The table lists the maximum atomic spin moment and distance to the site's neighbours of 12 point defects in crystals that contain oxygen, which we calculate with HSE06 in the unnamed plane-wave code.

\begin{tabular}{lrrrr}
\hline
crystal & crystal structure & defect & max. spin moment of an atom (μB) & mean distance to neighbours (Å) \\
\hline
CdO & rock salt & Cu-doped, cell of 32 atoms & 0.74 & 2.2271 \\
MgSiO3 & C2/c & 25\% Sb & 0.20 & 1.9928 \\
CaV2O6 & C2/m & Sn-doped, cell of 27 atoms & 0.87 & 1.9937 \\
Ti2O & CdI2 type & Mn-doped, cell of 27 atoms & 4.09 & 2.3093 \\
Al2O3 & R-3c & Cr-doped, cell of 40 atoms & 2.57 & 1.9634 \\
GeO2 & P4\_12\_12 & Cu-doped, cell of 24 atoms & 1.13 & 1.8011 \\
ScVO4 & I4\_1/a & 10\% Pb & 0.16 & 2.0184 \\
AlWO4 & C2/m & B-doped, cell of 36 atoms & 0.50 & 2.0445 \\
HfO2 & P4\_2/nmc & 12.5\% Fe & 3.53 & 1.8477 \\
ZnWO4 & P2/c & Ti-doped, cell of 24 atoms & 0.84 & 1.9545 \\
Ga2O3 & C2/m & Ni-doped, cell of 30 atoms & 2.07 & 1.8404 \\
La3NbO7 & Pnma & Eu-doped, cell of 44 atoms & 5.98 & 2.3684 \\
\hline
\end{tabular}

With 5.98 μB, Eu-doped La3NbO7 tops the table in maximum atomic spin moment, and ScVO4 with 10% Pb comes last with 0.16 μB. Across the table, the distance to the site's neighbours does not follow the maximum atomic spin moment in any clear way.